Calculated distance to the site's neighbours and density of states near the Fermi level of point defects in crystals that contain germanium

For this screening we calculated the distance to the site's neighbours and density of states near the Fermi level of 10 point defects in crystals that contain germanium using PBEsol as implemented in the unnamed code, and the results are collected in the table.

```
crystal      crystal structure                                             defect  mean distance to neighbours (Å)  DOS within 0.4 eV of the Fermi level (states/eV per atom)
Ge7SnC4                     Cm                         Al-doped, cell of 36 atoms                           2.0690                                                       0.12
Ti5Ge3N               P6_3/mcm                          C-doped, cell of 36 atoms                           2.1402                                                       0.58
PdPtGe                      Pm                         Si-doped, cell of 27 atoms                           2.5577                                                       0.22
Ge2Te3                       –                                    6.25% Al, sheet                           2.5612                                                       0.44
Ni3PtSi2Ge2                 Pm                                           8.33% Cu                           2.6208                                                       0.32
Pd2SiGe                 Pmc2_1                         Al-doped, cell of 32 atoms                           2.6491                                                       0.26
BaAg2Ge2                I4/mmm                                             25% Ga                           2.6546                                                       0.39
Ti2Si3Ge                    P2                         As-doped, cell of 36 atoms                           2.6953                                                       0.34
Pd5GeSn                 P4/mmm                         Mg-doped, cell of 28 atoms                           2.8069                                                       0.26
Pd2Pt2Si3Ge                 Pm  16.7% Bi, −1.6% biaxial strain in the (001) plane                           3.0036                                                       0.37
```

Sorting by density of states near the Fermi level leaves the distance to the site's neighbours without a clear pattern.